Debye temperature, effective hole mass and bulk modulus, calculated for crystals of space group Pmn2_1 that contain arsenic

For each of 7 crystals of space group Pmn2_1 that contain arsenic, the table gives the Debye temperature, effective hole mass and bulk modulus as calculated with PBEsol in VASP 6.6.1.

```
crystal     elastic Debye temperature (K)  hole mass (mₑ)  bulk modulus (GPa)
RuAsP                              551.07             0.9                 187
Ga2AsBr                            160.96             0.8                  28
Ga2AsCl                            180.77             0.6                  27
Al2SbAs                            322.87             0.3                  62
Ga2AsP                             377.86             0.2                  77
GaAlAs2                            348.55             0.2                  71
AlGa2SbAs2                         313.04             0.1                  62
```

Of all the entries, RuAsP has the highest bulk modulus, at 187 GPa. The lowest bulk modulus, 27 GPa, is found for Ga2AsCl. Where the Debye temperature is higher, the bulk modulus is mostly higher too. For Ga2AsCl and Ga2AsBr the order is different: Ga2AsCl has the higher Debye temperature (180.77 K versus 160.96 K), while its bulk modulus (27 GPa) is lower than that of Ga2AsBr (28 GPa).